## Elastic constant C44, longitudinal speed of sound and transverse speed of sound of crystals that contain tantalum

The table covers 18 crystals that contain tantalum. Their elastic constant C44, longitudinal speed of sound and transverse speed of sound were not measured but calculated, using MACE-MPA-0 as implemented in MACE 0.3.16.

```json
[
  {"crystal": "Ta5Co11", "structure": "P4mm", "C44 (GPa)": 106.56, "longitudinal speed of sound (km/s)": 4.99, "transverse speed of sound (km/s)": 2.488},
  {"crystal": "Ta4CBr", "structure": "P4mm", "C44 (GPa)": 26.10, "longitudinal speed of sound (km/s)": 3.67, "transverse speed of sound (km/s)": 1.864},
  {"crystal": "TiTaN2", "structure": "R-3m", "C44 (GPa)": 157.65, "longitudinal speed of sound (km/s)": 6.19, "transverse speed of sound (km/s)": 3.091},
  {"crystal": "TaW7", "structure": "Im-3m", "C44 (GPa)": 129.87, "longitudinal speed of sound (km/s)": 5.41, "transverse speed of sound (km/s)": 2.764},
  {"crystal": "TaC", "structure": "WC type", "C44 (GPa)": 39.76, "longitudinal speed of sound (km/s)": 5.51, "transverse speed of sound (km/s)": 2.536},
  {"crystal": "LiTaRu2", "structure": "Heusler", "C44 (GPa)": 71.00, "longitudinal speed of sound (km/s)": 4.96, "transverse speed of sound (km/s)": 2.678},
  {"crystal": "Ta2VWC2", "structure": "P3m1", "C44 (GPa)": 100.99, "longitudinal speed of sound (km/s)": 5.82, "transverse speed of sound (km/s)": 3.067},
  {"crystal": "Ta2WN3", "structure": "P-62m", "C44 (GPa)": 89.72, "longitudinal speed of sound (km/s)": 5.53, "transverse speed of sound (km/s)": 2.270},
  {"crystal": "Ta3RuC2", "structure": "P6_3/mmc", "C44 (GPa)": 120.95, "longitudinal speed of sound (km/s)": 5.42, "transverse speed of sound (km/s)": 2.955},
  {"crystal": "TaCo3", "structure": "Cu3Au type", "C44 (GPa)": 154.18, "longitudinal speed of sound (km/s)": 5.70, "transverse speed of sound (km/s)": 3.094},
  {"crystal": "TiTaN2", "structure": "P-3m1", "C44 (GPa)": 105.13, "longitudinal speed of sound (km/s)": 7.07, "transverse speed of sound (km/s)": 3.787},
  {"crystal": "TaO2", "structure": "Pa-3", "C44 (GPa)": 54.93, "longitudinal speed of sound (km/s)": 5.97, "transverse speed of sound (km/s)": 2.497},
  {"crystal": "TiTaW2", "structure": "P4mm", "C44 (GPa)": 59.65, "longitudinal speed of sound (km/s)": 4.39, "transverse speed of sound (km/s)": 2.235},
  {"crystal": "Ta3Pd", "structure": "Pm-3n", "C44 (GPa)": 56.03, "longitudinal speed of sound (km/s)": 4.42, "transverse speed of sound (km/s)": 2.141},
  {"crystal": "TaCuO3", "structure": "R-3c", "C44 (GPa)": 81.03, "longitudinal speed of sound (km/s)": 5.94, "transverse speed of sound (km/s)": 2.903},
  {"crystal": "HfTaPb2O6", "structure": "Fm-3m", "C44 (GPa)": 46.89, "longitudinal speed of sound (km/s)": 4.82, "transverse speed of sound (km/s)": 2.430},
  {"crystal": "Ta2CoMo", "structure": "Heusler", "C44 (GPa)": 88.61, "longitudinal speed of sound (km/s)": 5.14, "transverse speed of sound (km/s)": 2.567},
  {"crystal": "Ta2Zn2O7", "structure": "Fd-3m", "C44 (GPa)": 61.71, "longitudinal speed of sound (km/s)": 5.68, "transverse speed of sound (km/s)": 3.137}
]
```

A higher transverse speed of sound tended to go with a higher longitudinal speed of sound in this table. Not every pair followed it. LiTaRu2 had a higher transverse speed of sound than Ta2WN3 (2.678 km/s against 2.270 km/s), but a longitudinal speed of sound of 4.96 km/s, which was lower than the 5.53 km/s of Ta2WN3. The 3 crystals that contain nitrogen averaged 3.049 km/s in transverse speed of sound, while all other crystals averaged 2.624 km/s.